### Table of density, formation energy, minimum optical phonon frequency and maximum zone-centre phonon frequency without LO shift for crystals of space group Fm-3m

This table holds the density, formation energy, minimum optical phonon frequency and maximum zone-centre phonon frequency without LO shift of 12 crystals of space group Fm-3m. The numbers come from PET-MAD-S 1.6 calculations run in UPET 0.3.1.

```
crystal,density (g/cm³),formation energy (eV/atom),min. optical phonon at Γ (cm⁻¹),"max. phonon at Γ, no LO shift (cm⁻¹)"
WPb3S6,6.40,-0.221,-179.01,453.97
KInAg2F6,4.58,-2.009,-158.97,579.61
Na2YAuF6,3.90,-2.717,-139.78,537.76
K2TlWF6,4.87,-2.289,-120.35,507.49
K2AgWF6,4.67,-2.169,-115.22,497.34
Ba3WS6,4.52,-1.536,-113.24,462.46
Tl2HgBiF6,7.36,-1.908,-103.35,453.89
Cs2RbBiF6,4.75,-2.851,-79.55,447.37
CdCu6Cl8,4.85,-0.602,-75.91,252.39
Cs2AuPdF6,6.43,-2.010,62.88,427.84
Cs2GeCl6,3.32,-1.677,68.76,296.23
Nb3W,10.94,-0.012,125.09,194.27
```

Compare the maximum zone-centre phonon frequency without LO shift and minimum optical phonon frequency columns. Mostly, where the maximum zone-centre phonon frequency without LO shift is higher, the minimum optical phonon frequency is lower. Take K2TlWF6 and WPb3S6. The maximum zone-centre phonon frequency without LO shift of K2TlWF6 is higher (507.49 cm⁻¹ vs. 453.97 cm⁻¹), but its minimum optical phonon frequency is higher (-120.35 cm⁻¹ vs. -179.01 cm⁻¹). This goes against the trend. 3 crystals in the table contain caesium. Their mean minimum optical phonon frequency is 17.36 cm⁻¹. For the others, the mean is -97.86 cm⁻¹. Nb3W has the highest minimum optical phonon frequency in the table, with 125.09 cm⁻¹. WPb3S6 has the lowest minimum optical phonon frequency, with -179.01 cm⁻¹. A negative number in this table stands for an imaginary frequency. It means the structure is not stable in this form.